The electron affinity, band gap and ionisation energy of 20 films with (110) faces were calculated with r2SCAN in VASP and are tabulated below. Structural relaxation preceded the calculations and was done with PBE.

| crystal | crystal structure | film | electron affinity (eV) | band gap (eV) | ionisation energy (eV) |
|---|---|---|---|---|---|
| K2SiF6(110) | – | 12 Å, F at the surface | 1.010 | 7.781 | 8.791 |
| SiO2(110) | I-42d | 10.7 Å | 4.298 | 4.223 | 8.521 |
| BiVO4(110) | I4_1/amd | 10.5 Å | 5.172 | 2.823 | 7.995 |
| BN(110) | zinc blende | 6.4 Å | 3.993 | 2.818 | 6.811 |
| BaCl2(110) | fluorite | 15.5 Å | 0.952 | 5.533 | 6.485 |
| ZnS(110) | zinc blende | 3.9 Å | 3.104 | 3.292 | 6.396 |
| PtSnSe4(110) | Imma | 10.9 Å | 5.256 | 0.498 | 5.753 |
| CdPdO2(110) | Pmna | 3.5 Å | 4.766 | 0.876 | 5.642 |
| AlAs(110) | zinc blende | 10.1 Å | 4.491 | 1.129 | 5.620 |
| Hg3TeSe2(110) | – | 7 Å, Se at the surface | 4.924 | 0.660 | 5.584 |
| NaLiSe(110) | – | 10 Å, Li at the surface | 2.712 | 2.767 | 5.479 |
| Na2Ag4Te3(110) | – | 8 Å, Ag at the surface | 4.885 | 0.592 | 5.477 |
| Ba2CaMoO6(110) | Fm-3m | 9.0 Å | 3.169 | 2.209 | 5.378 |
| KI(110) | CsCl type | 15.4 Å | 1.529 | 3.745 | 5.274 |
| CuInS2(110) | I-42d | 7.9 Å | 4.337 | 0.881 | 5.218 |
| Ba2YTaO6(110) | Fm-3m | 6.0 Å | 2.508 | 2.651 | 5.159 |
| HfVO4(110) | I4_1md | 4.7 Å | 4.853 | 0.301 | 5.154 |
| Al3SbAs2(110) | – | 12 Å, Sb at the surface | 4.227 | 0.769 | 4.995 |
| Sn(110) | diamond | 9.4 Å, H-capped | 4.138 | 0.591 | 4.729 |
| GdO(110) | zinc blende | 7.6 Å | 2.726 | 0.420 | 3.146 |

Of the crystals listed, K2SiF6(110) has the largest band gap (7.781 eV) and HfVO4(110) the smallest band gap (0.301 eV). The band gap broadly follows the ionisation energy: crystals whose ionisation energy is higher mostly have a larger band gap.

Although the ionisation energy of PtSnSe4(110) is higher than that of Ba2YTaO6(110) (5.753 eV against 5.159 eV), its band gap is smaller (0.498 eV against 2.651 eV). A second deviation occurs between CdPdO2(110) and KI(110), where the higher ionisation energy belongs to CdPdO2(110) (5.642 eV against 5.274 eV) but the band gap of CdPdO2(110), 0.876 eV, is smaller than that of KI(110), 3.745 eV.